### The Poisson's ratio, shear modulus, bulk modulus and density of states near the Fermi level of crystals of two elements from calculation

Calculations with r2SCAN+D3(BJ) in VASP 6.6.1 gave the Poisson's ratio, shear modulus, bulk modulus and density of states near the Fermi level for 13 crystals of two elements, which are tabulated below.

| crystal | structure | Poisson's ratio | shear modulus (GPa) | bulk modulus (GPa) | DOS within 0.2 eV of the Fermi level (states/eV per atom) |
|---|---|---|---|---|---|
| TiSe2 | P6_3mc | 0.2566 | 21.6 | 37.2 | 0.26 |
| RuSe2 | CdI2 type | 0.3650 | 19.2 | 64.6 | 1.21 |
| NbTe2 | P6_3/mmc | 0.2703 | 20.7 | 38.1 | 0.98 |
| RuS2 | P6_3/mmc | 0.3111 | 25.4 | 58.8 | 0.80 |
| CuTe | rock salt | 0.3528 | 27.7 | 85.0 | 0.47 |
| TiSe2 | CdI2 type | 0.2162 | 26.6 | 37.9 | 0.23 |
| RuSe2 | P6_3/mmc | 0.3262 | 20.9 | 53.2 | 0.85 |
| HfTe2 | P6_3/mmc | 0.2642 | 17.3 | 30.9 | 0.18 |
| In2Au | antifluorite | 0.3580 | 23.4 | 74.6 | 0.33 |
| PtSe2 | CdI2 type | 0.2235 | 30.9 | 45.5 | 0.16 |
| Al2Au | antifluorite | 0.3342 | 46.2 | 124.1 | 0.29 |
| YI | P-3m1 | 0.3553 | 7.8 | 24.5 | 1.45 |
| ZrTe2 | CdI2 type | 0.1970 | 20.5 | 26.9 | 0.22 |

The density of states near the Fermi level tended to rise with the Poisson's ratio. One deviation concerned In2Au and NbTe2. Although In2Au had the higher Poisson's ratio, with 0.3580 against 0.2703, its density of states near the Fermi level (0.33 states/eV per atom) was lower than that of NbTe2 (0.98 states/eV per atom). A second deviation was observed for CuTe, whose Poisson's ratio of 0.3528 exceeded the 0.3262 of RuSe2 (P6_3/mmc), and whose density of states near the Fermi level of 0.47 states/eV per atom was nonetheless lower than that of RuSe2 (P6_3/mmc) (0.85 states/eV per atom). Of the crystals listed, YI had the highest density of states near the Fermi level (1.45 states/eV per atom) and PtSe2 the lowest (0.16 states/eV per atom). Despite a similar Poisson's ratio, 0.3580 for In2Au and 0.3553 for YI, their density of states near the Fermi level differed markedly, at 0.33 states/eV per atom and 1.45 states/eV per atom. Grouping the crystals showed a mean density of states near the Fermi level of 0.95 states/eV per atom for the 3 that contain ruthenium, against 0.46 states/eV per atom for all others.